### Table of band gap, electron affinity and ionisation energy for films with (100) faces that contain oxygen

The table lists the calculated band gap, electron affinity and ionisation energy of 9 films with (100) faces that contain oxygen, obtained with PBE+D3(BJ) in CP2K 2026.2. The crystal structures were relaxed beforehand with PBEsol.

| crystal | crystal structure | film | band gap (eV) | electron affinity (eV) | ionisation energy (eV) |
|---|---|---|---|---|---|
| GeO2(100) | rutile | 11.1 Å | 2.06 | 6.248 | 8.310 |
| SnSiO4(100) | I-4 | 7.9 Å | 3.07 | 5.438 | 8.510 |
| MgZn5O6(100) | C2 | 14.5 Å | 1.33 | 4.780 | 6.108 |
| AlInO3(100) | C2/m | 18.9 Å | 2.53 | 4.163 | 6.693 |
| Mg2Sn3O8(100) | C2/m | 14.8 Å | 2.34 | 4.141 | 6.485 |
| Bi2SeO2(100) | I4/mmm | 7.7 Å | 1.40 | 3.376 | 4.777 |
| Al2O3(100) | C2/m | 11.5 Å | 4.52 | 2.616 | 7.139 |
| K2HgO2(100) | I4/mmm | 5.8 Å | 0.47 | 2.550 | 3.023 |
| KLaC2O6(100) | Pmn2_1 | 7.7 Å | 3.29 | 2.370 | 5.655 |

Crystals with a larger electron affinity generally have a higher ionisation energy. The tendency does not hold for MgZn5O6(100) and Al2O3(100): the electron affinity of MgZn5O6(100) is larger (4.780 eV against 2.616 eV), while its ionisation energy is lower (6.108 eV against 7.139 eV). Of the crystals listed, SnSiO4(100) has the highest ionisation energy (8.510 eV) and K2HgO2(100) the lowest ionisation energy (3.023 eV).